For 7 crystals of the CdI2 type that contain tellurium, the lattice parameter c and Drude plasma energy were calculated in VASP 6.6.1 at the rev-vdW-DF2 level and are listed below.

\begin{tabular}{lrr}
\hline
crystal & c (Å) & Drude plasma energy (eV) \\
\hline
PdTe2 & 5.1564 & 5.6 \\
PtTe2 & 5.2436 & 4.6 \\
NiTe2 & 5.2557 & 5.2 \\
RhTe2 & 5.4094 & 5.3 \\
IrTe2 & 5.4317 & 5.0 \\
CoTe2 & 5.5049 & 4.6 \\
HfTe2 & 6.6778 & 2.4 \\
\hline
\end{tabular}

Drude plasma energy and lattice parameter c tend to move in opposite directions here, with some exceptions. Compare RhTe2 with PtTe2. The Drude plasma energy of RhTe2 is higher (5.3 eV against 4.6 eV), yet its lattice parameter c (5.4094 Å) is larger than that of PtTe2 (5.2436 Å). Of all entries, PdTe2 has the highest Drude plasma energy at 5.6 eV, while HfTe2 has the lowest at 2.4 eV. Each step in CoTe2 4.6 eV, RhTe2 5.3 eV, IrTe2 5.0 eV swaps one element for a heavier member of the same group, and Drude plasma energy follows no single direction.